### Bulk modulus and density for crystals that contain oxygen

Calculated values of bulk modulus and density for 11 crystals that contain oxygen follow. Method: PBEsol. Program: unnamed code.

```json
[
  {"crystal": "Na4SeSO8", "structure": "F222", "bulk modulus (GPa)": 41.1, "density (g/cm³)": 2.9},
  {"crystal": "BeSeO4", "structure": "I-4", "bulk modulus (GPa)": 30.4, "density (g/cm³)": 3.2},
  {"crystal": "GaCuC2O6", "structure": "R-3", "bulk modulus (GPa)": 108.3, "density (g/cm³)": 4.5},
  {"crystal": "Li3AlGa2O6", "structure": "C2/m", "bulk modulus (GPa)": 137.5, "density (g/cm³)": 4.6},
  {"crystal": "ZnSi2SnO7", "structure": "C2", "bulk modulus (GPa)": 163.6, "density (g/cm³)": 4.7},
  {"crystal": "TiCrO3", "structure": "R3c", "bulk modulus (GPa)": 217.3, "density (g/cm³)": 5.1},
  {"crystal": "LaYV2O8", "structure": "I-4", "bulk modulus (GPa)": 143.8, "density (g/cm³)": 5.1},
  {"crystal": "Zr2HfTiO8", "structure": "C222", "bulk modulus (GPa)": 187.4, "density (g/cm³)": 5.5},
  {"crystal": "BaSrZr2O6", "structure": "Fm-3m", "bulk modulus (GPa)": 163.8, "density (g/cm³)": 5.8},
  {"crystal": "CdTiO3", "structure": "R3c", "bulk modulus (GPa)": 148.9, "density (g/cm³)": 6.2},
  {"crystal": "ZrHfO4", "structure": "I4_1/a", "bulk modulus (GPa)": 195.4, "density (g/cm³)": 8.4}
]
```

Where the bulk modulus is higher, the density is mostly higher as well. TiCrO3 is an exception: its bulk modulus is higher than that of CdTiO3 (217.3 GPa against 148.9 GPa), yet its density is lower (5.1 g/cm³ against 6.2 g/cm³).